Computed density and lattice parameter a for a set of crystals with the diamond structure

This table contains calculated density and lattice parameter a for 16 crystals with the diamond structure. Method: BLYP. Code: VASP.

```
crystal,density (g/cm³),a (Å)
Ge,4.7,5.895
Sn,5.0,6.814
Cd,4.2,7.061
Be,1.0,4.974
Rh,7.7,5.623
Au,10.4,6.318
Ta,10.0,6.214
Ti,3.2,5.826
In,4.5,6.982
Ni,5.6,5.189
Tl,6.7,7.405
Al,1.5,6.159
Ir,14.0,5.668
W,11.7,5.929
Zn,3.9,6.071
Pd,6.8,5.926
```

The density does not follow the lattice parameter a in any consistent way here.